### Results for crystals that contain hafnium: mean nearest-neighbour distance and density

The table below lists the mean nearest-neighbour distance and density of 18 crystals that contain hafnium, calculated with rev-vdW-DF2 in CP2K. Note that the mean atomic mass column comes from the chemical formula, not from the calculations.

| crystal | mean nearest-neighbour distance (Å) | mean atomic mass (u) | density (g/cm³) |
|---|---|---|---|
| HfTaSnTe6 (P3m1) | 2.9070 | 138.19 | 7.430 |
| HfI4 (P2/c) | 2.7749 | 137.22 | 5.534 |
| Hf2ZnPd (Heusler) | 2.8654 | 132.19 | 12.121 |
| HfWSe4 (P3m1) | 2.6199 | 113.04 | 8.089 |
| ScHfAg2 (P4/mmm) | 2.9390 | 109.80 | 9.254 |
| ZrHf3Se8 (P2/m) | 2.6835 | 104.87 | 6.868 |
| HfPdSe4 (P2/m) | 2.5999 | 100.13 | 7.104 |
| Hf2TaSi2Ge4 (C222) | 2.6839 | 98.29 | 9.658 |
| HfSeS (P2/m) | 2.5907 | 96.51 | 6.783 |
| Hf2Br3Cl3 (P-62m) | 2.5789 | 87.88 | 5.148 |
| ScHfCu2 (P4/mmm) | 2.7937 | 87.63 | 8.613 |
| HfSnPb2O6 (I4mm) | 2.1627 | 80.76 | 9.409 |
| ZrHfBr3Cl3 (P31m) | 2.5805 | 76.97 | 4.464 |
| Hf2SeSF4 (P4/mmm) | 2.1595 | 68.00 | 5.401 |
| ZrHfNbN3 (Imm2) | 2.2171 | 67.44 | 9.827 |
| Zr2HfN3 (I4/mmm) | 2.2457 | 67.16 | 9.349 |
| ZrHfO4 (I-42m) | 2.0595 | 55.62 | 8.316 |
| ZrHfO4 (C2/c) | 2.0502 | 55.62 | 8.316 |

Within this table, knowing the density of a crystal tells one little about its mean nearest-neighbour distance. The density ranges from 4.464 g/cm³ for ZrHfBr3Cl3 to 12.121 g/cm³ for Hf2ZnPd.